# Formation energy and volume per atom of crystals of space group P312

The table below lists the formation energy and volume per atom of 10 crystals of space group P312, calculated with LDA in SIESTA.

| crystal | formation energy (eV/atom) | volume per atom (Å³) |
|---|---|---|
| TaMnAl10 | -0.17 | 14.597 |
| TaAl10Fe | -0.16 | 14.566 |
| V6AsN2 | -0.78 | 11.836 |
| V6PN2 | -0.97 | 11.321 |
| InAg5SbO6 | -0.91 | 13.702 |
| InAg5PO6 | -1.03 | 12.244 |
| InAg5BiO6 | -0.82 | 14.305 |
| TaAl10Re | -0.23 | 14.891 |
| InAg5AsO6 | -0.85 | 12.964 |
| V6SbN2 | -0.51 | 12.817 |

TaAl10Re has the largest volume per atom in the table, 14.891 Å³, and V6PN2 the smallest, 11.321 Å³. Looking down the columns, the crystals with the larger volume per atom usually also have the higher formation energy. InAg5SbO6 and V6AsN2 go against this. The volume per atom of InAg5SbO6 is larger (13.702 Å³ against 11.836 Å³), but its formation energy is lower than that of V6AsN2 (-0.91 eV/atom against -0.78 eV/atom). The volume per atom rises steadily along the series InAg5PO6 12.244 Å³, InAg5AsO6 12.964 Å³, InAg5SbO6 13.702 Å³, InAg5BiO6 14.305 Å³, in which one element descends its group of the periodic table. For the 3 crystals that contain tantalum, the average volume per atom is 14.685 Å³. For all the others it is 12.741 Å³.